The table below lists volume per atom, formation energy and density for 17 crystals that contain rhodium. All values were calculated with r2SCAN in VASP.

| crystal | volume per atom (Å³) | formation energy (eV/atom) | density (g/cm³) |
|---|---|---|---|
| BaRh2As2 (I4/mmm) | 21.4 | −0.95 | 7.648 |
| In2Rh (P4/mmm) | 21.2 | −0.42 | 8.681 |
| AlGaRh2 (P-3m1) | 13.4 | −0.95 | 9.392 |
| TaNbRh6 (P4/mmm) | 14.5 | −0.61 | 12.775 |
| RhIr3Sb4Se4 (R3) | 20.1 | −0.58 | 10.187 |
| Al3NiCuRh (Cmcm) | 12.9 | −0.52 | 6.543 |
| Zr2AlRh4Bi (R-3m) | 17.1 | −0.81 | 10.061 |
| Al2CuRh (P4/mmm) | 13.1 | −0.70 | 6.983 |
| Li2GaRh (F-43m) | 13.1 | −0.49 | 5.891 |
| Ti5Al10Rh (P4mm) | 15.5 | −0.53 | 4.105 |
| CuRhMo2 (P4mm) | 14.3 | 0.13 | 10.388 |
| Al6Co2RhRu3 (Cmmm) | 12.6 | −0.77 | 7.511 |
| Al8CoNi4Rh (P2/m) | 13.1 | −0.71 | 5.533 |
| CuRh2S4 (spinel) | 16.8 | −0.58 | 5.604 |
| Rh3IrSb4Se4 (R3) | 20.1 | −0.62 | 8.976 |
| Pt3Rh (Cu3Au type) | 14.9 | −0.01 | 19.116 |
| LaRhSi3 (I4mm) | 18.0 | −0.87 | 6.016 |

No clear link between the density and the volume per atom appears in these results. Mean atomic mass in u, divided by volume per atom in Å³, times 1.6605, gives the density in g/cm³. With 5.533 g/cm³ and 5.604 g/cm³, Al8CoNi4Rh and CuRh2S4 match in density. In volume per atom they differ, at 13.1 Å³ and 16.8 Å³. The density of Pt3Rh is the highest in the set (19.116 g/cm³). The density of Ti5Al10Rh is the lowest (4.105 g/cm³).